## Table of mean nearest-neighbour distance, lattice parameter b and lattice parameter c for crystals of space group I2_12_12_1

This section reports mean nearest-neighbour distance, lattice parameter b and lattice parameter c of 11 crystals of space group I2_12_12_1, computed with SevenNet-0 in SevenNet.

\begin{tabular}{lrrr}
\hline
crystal & mean nearest-neighbour distance (Å) & b (Å) & c (Å) \\
\hline
GaInSbAs & 2.62 & 6.195 & 12.43 \\
ZnSnSbAs & 2.59 & 6.097 & 12.67 \\
InAgSeS & 2.57 & 6.090 & 11.83 \\
SnSeS & 2.48 & 6.263 & 10.34 \\
GaInAsP & 2.47 & 5.833 & 11.59 \\
MgGeAsP & 2.44 & 5.928 & 11.16 \\
GaAgSeS & 2.43 & 5.966 & 10.93 \\
AlGaAsP & 2.41 & 5.621 & 11.22 \\
LiGaSeS & 2.39 & 5.827 & 10.74 \\
GaCuSeS & 2.35 & 5.525 & 10.96 \\
GaInAsN & 2.20 & 5.436 & 10.70 \\
\hline
\end{tabular}

In this table the mean nearest-neighbour distance is largest for GaInSbAs and smallest for GaInAsN, with values of 2.62 Å and 2.20 Å. The mean nearest-neighbour distance and the lattice parameter b broadly rise together: a larger mean nearest-neighbour distance usually comes with a larger lattice parameter b.

A counterexample is ZnSnSbAs against SnSeS: its mean nearest-neighbour distance is larger (2.59 Å against 2.48 Å), but its lattice parameter b of 6.097 Å is smaller than the 6.263 Å of SnSeS. The same inconsistency appears for GaInAsP relative to GaAgSeS. GaInAsP has the larger mean nearest-neighbour distance (2.47 Å vs. 2.43 Å), whereas its lattice parameter b is smaller (5.833 Å vs. 5.966 Å).